This memo collects calculated mean nearest-neighbour distance and density of states near the Fermi level for 12 films that contain silicon. The calculations were run with PBE in VASP.

| crystal | crystal structure | film | mean nearest-neighbour distance (Å) | DOS within 0.2 eV of the Fermi level (states/eV per atom) |
|---|---|---|---|---|
| NbMoSi4(100) | Cmmm | 9.2 Å | 2.595 | 0.6 |
| Ta2WSi6(001) | C222 | 19.7 Å | 2.555 | 0.5 |
| WMoSi4(100) | C2/m | 3.9 Å | 2.509 | 1.1 |
| TiTaSi2(11-20) | R-3m | 5.4 Å | 2.503 | 0.9 |
| ScNbSi4(010) | Amm2 | 3.6 Å | 2.471 | 0.5 |
| TiSi(001) | – | 10 Å, Si at the surface | 2.468 | 0.9 |
| TiSi2(001) | – | 7 Å, Si at the surface | 2.466 | 0.5 |
| TiNbNi2Si4(100) | – | 8 Å, Nb at the surface | 2.404 | 0.5 |
| MgSiP2(10-10) | R-3m | 4.1 Å | 2.396 | 0.4 |
| Ni2PtSi6(11-20) | P-3m1 | 3.9 Å | 2.347 | 0.4 |
| NiSi2(111) | – | 13 Å, Si at the surface | 2.337 | 0.3 |
| WSiC2(11-20) | R3m | 7.8 Å | 1.897 | 0.4 |

The mean nearest-neighbour distance and the density of states near the Fermi level mostly move in the same direction. A crystal with a larger mean nearest-neighbour distance usually also has a higher density of states near the Fermi level. Compare Ta2WSi6(001) and TiSi(001): the mean nearest-neighbour distance is larger for Ta2WSi6(001) (2.555 Å as opposed to 2.468 Å), yet the density of states near the Fermi level of Ta2WSi6(001) is lower, at 0.5 states/eV per atom against 0.9 states/eV per atom.

The same departure from the tendency is seen for NbMoSi4(100) relative to WMoSi4(100). NbMoSi4(100) has a larger mean nearest-neighbour distance, 2.595 Å as opposed to 2.509 Å. Its density of states near the Fermi level is nevertheless lower, at 0.6 states/eV per atom compared with 1.1 states/eV per atom for WMoSi4(100). TiSi(001) and TiSi2(001) have nearly the same mean nearest-neighbour distance (2.468 Å and 2.466 Å), yet their values of density of states near the Fermi level differ clearly: 0.9 states/eV per atom and 0.5 states/eV per atom. Of the crystals in the table, NbMoSi4(100) has the largest mean nearest-neighbour distance, at 2.595 Å, and WSiC2(11-20) has the smallest, at 1.897 Å.